To get a feel for how such data can be read, we start from a table of 10 elemental crystals. Their density and volume per atom were calculated with rVV10 in Quantum ESPRESSO.

```
crystal        density (g/cm³)  volume per atom (Å³)
C (diamond)              3.429                  5.82
Ge (Pm-3m)               5.970                 20.20
Pb (bcc)                10.655                 32.29
Au (fcc)                17.758                 18.42
Cu (fcc)                 8.706                 12.12
Mg (hcp)                 1.798                 22.44
Be (P4_2/mnm)            1.893                  7.91
Li (bcc)                 0.580                 19.86
Bi (Pm-3m)               9.753                 35.58
Si (diamond)             2.253                 20.70
```

Of all the crystals listed, Bi has the largest volume per atom (35.58 Å³) and C the smallest (5.82 Å³). The density and the volume per atom do not seem to follow each other in any clear way for the crystals listed. Throughout this example we use the fact that density is the mean atomic mass divided by the volume per atom. When the mass is in u and the volume in Å³, a factor of 1.6605 converts the result to g/cm³.